### Calculated lattice parameter a, transverse speed of sound and Poisson's ratio for crystals of space group Pnnm

Below are lattice parameter a, transverse speed of sound and Poisson's ratio of 6 crystals of space group Pnnm. We calculated them with UPET 0.3.1 at the PET-MAD-S 1.6+D3(BJ) level.

```
crystal  a (Å)  transverse speed of sound (km/s)  Poisson's ratio
InS      4.526                               2.1            0.242
RuSb2    5.969                               3.1            0.214
RuAs2    5.427                               3.8            0.183
FeP2     4.939                               5.2            0.183
RuP2     5.107                               4.5            0.163
OsP2     5.086                               4.3            0.129
```

The lattice parameter a ranges from 4.526 Å for InS to 5.969 Å for RuSb2. Sorting by Poisson's ratio does not bring any clear order into the lattice parameter a. In the series RuP2 5.107 Å, RuAs2 5.427 Å, RuSb2 5.969 Å, each heavier element gives a larger value of lattice parameter a.